### Calculated maximum zone-centre phonon frequency without LO shift, elastic constant C13, elastic constant C12 and shear modulus for crystals of space group P-6m2

Here we look at 11 crystals of space group P-6m2. For each one, the table gives the maximum zone-centre phonon frequency without LO shift, elastic constant C13, elastic constant C12 and shear modulus as calculated with PET-OMat-S using UPET 0.3.1.

| crystal | max. phonon at Γ, no LO shift (cm⁻¹) | C13 (GPa) | C12 (GPa) | shear modulus (GPa) |
|---|---|---|---|---|
| In3BrCl2 | 151 | 16 | 15.15 | 3.0 |
| AgAuSn2 | 163 | 46 | 61.01 | 13.2 |
| ZnNi4Pb | 255 | 64 | 156.87 | 27.5 |
| Ca2AgAuP2 | 258 | 35 | 71.05 | 33.4 |
| Co3Pd | 279 | 104 | 135.64 | 82.0 |
| Y2Sc2Si3 | 362 | 41 | 59.63 | 22.4 |
| W5MoN6 | 470 | 259 | 220.31 | 134.4 |
| KAgMo2C2 | 613 | 56 | 56.79 | 55.1 |
| Ti4AlCdC2 | 644 | 46 | 73.11 | 78.6 |
| Nb5VN6 | 650 | 189 | 210.20 | 157.6 |
| ZrWB4 | 879 | 135 | 100.52 | 192.0 |

As a general pattern, the maximum zone-centre phonon frequency without LO shift tends to be higher where the shear modulus is higher. Some crystals may not follow it. Not every pair follows it. Compare Ca2AgAuP2 and Y2Sc2Si3: the shear modulus of Ca2AgAuP2 is 33.4 GPa, that of Y2Sc2Si3 is 22.4 GPa, but for the maximum zone-centre phonon frequency without LO shift we find 258 cm⁻¹ for Ca2AgAuP2 and 362 cm⁻¹ for Y2Sc2Si3, so the maximum zone-centre phonon frequency without LO shift of Ca2AgAuP2 is lower. A quick scan shows that the shear modulus ranges from 3.0 GPa for In3BrCl2 up to 192.0 GPa for ZrWB4.

These results do not tell us which of the crystals can be made. Some of them have only ever existed on paper.